The table below gives bulk modulus, shear modulus, longitudinal speed of sound and transverse speed of sound for 10 crystals of space group Cmmm that contain carbon. All values were obtained from PET-OMat-S calculations carried out in UPET 0.3.1.

| crystal | bulk modulus (GPa) | shear modulus (GPa) | longitudinal speed of sound (km/s) | transverse speed of sound (km/s) |
|---|---|---|---|---|
| NbV3C4 | 270.8 | 187.5 | 9.1 | 5.449 |
| Ta3NbC4 | 309.4 | 175.5 | 6.6 | 3.721 |
| Ta2NbC3 | 307.1 | 174.0 | 6.7 | 3.804 |
| Ti8CN7 | 274.0 | 163.9 | 9.7 | 5.573 |
| Hf3CN2 | 250.1 | 163.5 | 5.9 | 3.504 |
| Ti8CN3 | 194.5 | 120.7 | 8.6 | 5.017 |
| NbSi3C4 | 222.1 | 117.8 | 8.7 | 4.857 |
| HfTiC | 171.6 | 113.6 | 6.0 | 3.573 |
| NbAl3C4 | 210.9 | 110.8 | 8.9 | 4.963 |
| Hf4CN | 178.6 | 96.3 | 4.9 | 2.736 |

The highest bulk modulus in the table belongs to Ta3NbC4 (309.4 GPa), and the lowest to HfTiC (171.6 GPa). A higher shear modulus is mostly accompanied by a higher bulk modulus in this set, though not in every case. Compared with Ta2NbC3, NbV3C4 has a higher shear modulus (187.5 GPa versus 174.0 GPa) but a bulk modulus that is lower (270.8 GPa versus 307.1 GPa), contrary to the general tendency. A mean bulk modulus of 200.1 GPa is found for the 3 crystals that contain hafnium, compared with 255.5 GPa for the rest.